Each of the 12 crystals that contain mercury in the table has its longitudinal speed of sound and Poisson's ratio listed, as calculated with PBEsol in VASP.

| crystal | longitudinal speed of sound (km/s) | Poisson's ratio |
|---|---|---|
| HgF2 (fluorite) | 3.7 | 0.4251 |
| GaHgSbTe (R3m) | 3.3 | 0.3012 |
| Hg2Pb (P6/mmm) | 2.2 | 0.4437 |
| Zn2HgS3 (P3m1) | 4.3 | 0.3369 |
| AlInHgSe4 (I-4) | 3.1 | 0.2825 |
| CaHgF4 (P4/nmm) | 4.5 | 0.3700 |
| Cs2HgS (Heusler) | 2.2 | 0.2970 |
| Y2CdHg (P4/mmm) | 3.6 | 0.3221 |
| CdHgS2 (P6_3mc) | 3.6 | 0.3753 |
| MgHgSe2 (P-4m2) | 3.4 | 0.3659 |
| Ga2Hg (antifluorite) | 2.5 | 0.4698 |
| Ag2HgI4 (P-42m) | 2.0 | 0.3284 |

For the longitudinal speed of sound, the two ends of the table are Ag2HgI4 at 2.0 km/s and CaHgF4 at 4.5 km/s. In this table, the longitudinal speed of sound and the Poisson's ratio are not related in any clear way.